## Calculated volume per atom and density for crystals that contain aluminium

The following 11 crystals that contain aluminium were calculated with PET-OMAD-S in UPET 0.3.1, and the table reports their volume per atom and density. Of the quantities listed, the mean atomic mass is the one determined by the formula and not by the calculations.

```
crystal,structure,volume per atom (Å³),mean atomic mass (u),density (g/cm³)
Al2InSb3,Cm,30.810,89,4.8
Al2Ga2As3N,Pm,19.338,54,4.6
Al5BN6,P3m1,9.750,19,3.3
AlIr,CsCl type,13.353,110,13.6
AlCuRh2,P4/mmm,12.746,74,9.7
AlGa3In2As6,Cm,24.473,76,5.2
Al5GaPN5,P3m1,11.770,25,3.6
TiNb4AlC2,P-6m2,14.512,59,6.7
NaAlO2,Fd-3m,15.841,20,2.1
AlGa3As3N,Cm,19.334,59,5.1
Al2In2Sb3As,Amm2,30.041,90,5.0
```

The highest density in the table belongs to AlIr (13.6 g/cm³), and the lowest to NaAlO2 (2.1 g/cm³). A higher density usually goes with a higher mean atomic mass in this table. One departure concerns TiNb4AlC2 and Al2InSb3. The density is 6.7 g/cm³ for TiNb4AlC2 and 4.8 g/cm³ for Al2InSb3, while the mean atomic mass is 59 u and 89 u respectively, so the mean atomic mass of TiNb4AlC2 is lower despite the higher density. Density is mean atomic mass over volume per atom. For Al2InSb3, the volume per atom of 30.810 Å³ exceeds the 14.512 Å³ of TiNb4AlC2 by enough to make Al2InSb3 the less dense of the two, even though its atoms are heavier. Likewise, AlCuRh2 has a higher density than Al2In2Sb3As (9.7 g/cm³ and 5.0 g/cm³, respectively), but a lower mean atomic mass (74 u and 90 u). The atoms of Al2In2Sb3As occupy more space than those of AlCuRh2 (30.041 Å³ against 12.746 Å³ per atom). This outweighs their greater mass and makes Al2In2Sb3As the less dense crystal, since density is the mean atomic mass divided by the volume per atom.